Calculations with r2SCAN in GPAW yielded the effective electron masses of 11 crystals of three elements, which are listed below. The mean atomic mass listed in the table follows from the composition and requires no calculation.

```
crystal                    mean atomic mass (u)  electron mass (mₑ)
Si3SnO8 (P3)                                 28                0.75
Li6BiSb (R-3m)                               47                0.33
ZrGeO4 (Pmn2_1)                              38                0.42
Bi2Cl5F (I4/mmm)                             77                0.18
Ca4As2O (I4/mmm)                             47                0.30
Hf3SnO8 (Pm-3m)                              65                0.32
NaAgSe (P4/mmm)                              70                0.11
LiInTe2 (P3m1)                               94                0.36
KScF4 (I-4m2)                                27                2.85
NaPbI3 (cubic perovskite)                   122                0.17
SiSn3O8 (P2/m)                               43                0.25
```

For most of the crystals, a larger effective electron mass goes together with a lower mean atomic mass. An exception is LiInTe2: its effective electron mass (0.36 mₑ) is larger than that of SiSn3O8 (0.25 mₑ), yet its mean atomic mass (94 u) is higher than that of SiSn3O8 (43 u).